This table covers 10 films that contain phosphorus. Its columns give the ionisation energy, surface energy and electron affinity. The numbers come from PBE calculations run in Quantum ESPRESSO 7.5.

| crystal | crystal structure | film | ionisation energy (eV) | surface energy (J/m²) | electron affinity (eV) |
|---|---|---|---|---|---|
| LiZnP(110) | half-Heusler | 18.3 Å | 4.12 | 0.6 | 2.916 |
| GaAuAsP(11-20) | R3m | 7.8 Å | 4.66 | 0.4 | 4.604 |
| GaBP2(100) | P-4m2 | 15.8 Å | 4.72 | 0.8 | 4.649 |
| In5Sb2As2P(11-20) | R3m | 6.7 Å | 4.84 | 0.4 | 4.329 |
| Ga6As5P(010) | Cm | 6.1 Å | 5.09 | 0.6 | 4.697 |
| Al3Ga2As3P2(100) | Imm2 | 6.0 Å | 5.35 | 0.8 | 4.938 |
| Al2AsP(11-20) | R3m | 9.9 Å | 5.47 | 0.8 | 4.575 |
| Al2InP3(010) | Imm2 | 12.0 Å | 5.53 | 0.9 | 4.410 |
| AlGaInP3(010) | Cm | 4.0 Å | 5.68 | 0.6 | 3.647 |
| AgPS3(110) | C2/m | 5.7 Å | 5.71 | 0.0 | 4.180 |

Does the ionisation energy depend on the electron affinity here? The table gives no clear sign of it. Let us start with the ionisation energy. AgPS3(110) has the highest ionisation energy in the table, at 5.71 eV. LiZnP(110) has the lowest, at 4.12 eV.